Calculated mean nearest-neighbour distance and density for crystals of space group P4/mmm

Calculations with PBEsol, run in Quantum ESPRESSO, gave the mean nearest-neighbour distance and density of 18 crystals of space group P4/mmm, which are listed in the table. The column for mean atomic mass was filled in from the formulas, not from the calculations.

\begin{tabular}{lrrr}
\hline
crystal & mean nearest-neighbour distance (Å) & mean atomic mass (u) & density (g/cm³) \\
\hline
TiRu2W & 2.62 & 108 & 12.572 \\
AgRh & 2.69 & 105 & 11.590 \\
MnFe & 2.42 & 55 & 9.117 \\
Ti4Ag3Ir & 2.71 & 88 & 9.059 \\
Zn2NiCu & 2.53 & 63 & 8.880 \\
La2In8Ir & 3.05 & 126 & 8.588 \\
RbLaPb2O6 & 2.29 & 73 & 7.969 \\
GaInN2 & 2.23 & 53 & 7.925 \\
La6InHgC2 & 2.79 & 117 & 7.131 \\
La2AsN & 2.87 & 92 & 6.386 \\
RbTlH2 & 2.92 & 73 & 6.226 \\
Ba2Ca2Zn3HgO8 & 2.13 & 55 & 6.104 \\
ScGaN2 & 2.18 & 36 & 5.681 \\
BaSrTi2O6 & 2.12 & 42 & 5.674 \\
ZnGa2SiO6 & 1.92 & 33 & 5.543 \\
RbAgBr2 & 3.12 & 88 & 4.770 \\
Mg3ZnS4 & 2.54 & 33 & 3.262 \\
KMg4As2P & 2.75 & 40 & 2.723 \\
\hline
\end{tabular}

- The largest mean nearest-neighbour distance in the table was found for RbAgBr2 (3.12 Å), the smallest mean nearest-neighbour distance for ZnGa2SiO6 (1.92 Å).
- Crystals with a larger mean nearest-neighbour distance mostly had a higher mean atomic mass as well.
- KMg4As2P did not follow this tendency. Its mean nearest-neighbour distance was larger than that of RbLaPb2O6 (2.75 Å against 2.29 Å), yet its mean atomic mass was lower, at 40 u against 73 u.
- A nearly equal mean nearest-neighbour distance did not mean a similar mean atomic mass: La6InHgC2 (2.79 Å) and KMg4As2P (2.75 Å) gave a mean atomic mass of 117 u and 40 u, respectively.